**Computed band gaps for crystals of space group P3m1**

We calculated the band gaps of 8 crystals of space group P3m1 with LDA, using FLEUR MaX-R8.1, and collected the results in the table. Before these calculations, the structures had been relaxed with a different method, PBEsol. The mean atomic mass column needs no calculation of the crystal. The formula fixes it.

```
crystal	band gap (eV)	mean atomic mass (u)
Si3GeC4	1.91	25.62
Al2BSbP2	0.70	41.41
Al3As2P	1.28	43.63
Al2GaSbP2	0.16	51.23
Hf2TiC2N	0.00	73.81
Zr3Al2W3C4	0.00	77.27
RuWN2	0.00	78.23
HfTa2NbN4	0.00	86.17
```

Compare the mean atomic mass and band gap columns: a higher mean atomic mass tends to go with a smaller band gap. One pair that goes against it is Al3As2P (mean atomic mass 43.63 u, band gap 1.28 eV) and Al2BSbP2 (mean atomic mass 41.41 u, band gap 0.70 eV). Al3As2P has the higher mean atomic mass, yet its band gap is larger.